### Crystals that contain germanium: density and mean nearest-neighbour distance

Calculations with CHGNet 0.3.0+D3(BJ) in the chgnet package provided the density and mean nearest-neighbour distance of 13 crystals that contain germanium, which are summarized in the table below. Only the mean atomic mass is not a calculated quantity here. It is fixed by the formula.

| crystal | structure | density (g/cm³) | mean nearest-neighbour distance (Å) | mean atomic mass (u) |
|---|---|---|---|---|
| GeC3O8 | C2 | 3.7 | 1.4115 | 19.72 |
| GeO2 | C2/c | 3.9 | 1.7450 | 34.88 |
| GeO2 | Fd-3m | 2.8 | 1.7235 | 34.88 |
| SiGeO4 | Pc | 3.2 | 1.6716 | 27.45 |
| ZnCu2GeSe4 | I-42m | 5.6 | 2.3901 | 72.62 |
| MgGe2PbN4 | Cm | 6.6 | 1.9231 | 54.10 |
| GeSn3O8 | C2/m | 6.6 | 1.9795 | 46.40 |
| SiGeO4 | P6_3 | 2.8 | 1.6402 | 27.45 |
| SiGeO4 | P-42_1m | 5.2 | 1.7987 | 27.45 |
| Si2GeN4 | P2_1/m | 4.0 | 1.7503 | 26.40 |
| HfTi2GeO8 | P2 | 5.5 | 1.9248 | 39.57 |
| GeO2 | Pa-3 | 6.5 | 1.9374 | 34.88 |
| Si2GeO6 | C2 | 3.2 | 1.6411 | 24.98 |

At the upper end of the mean nearest-neighbour distance column stands ZnCu2GeSe4 with 2.3901 Å. At the lower end stands GeC3O8 with 1.4115 Å. There is a general tendency for the mean nearest-neighbour distance to be larger in crystals whose density is higher. An exception is found in GeC3O8 and GeO2 (Fd-3m). The density is 3.7 g/cm³ for GeC3O8 and 2.8 g/cm³ for GeO2 (Fd-3m), so GeC3O8 has the higher density, while its mean nearest-neighbour distance, 1.4115 Å, is smaller than that of GeO2 (Fd-3m), 1.7235 Å. The same kind of deviation is seen between MgGe2PbN4 and ZnCu2GeSe4. The density of MgGe2PbN4 is higher than that of ZnCu2GeSe4 (6.6 g/cm³ and 5.6 g/cm³), and yet the mean nearest-neighbour distance of MgGe2PbN4 is smaller, at 1.9231 Å against 2.3901 Å.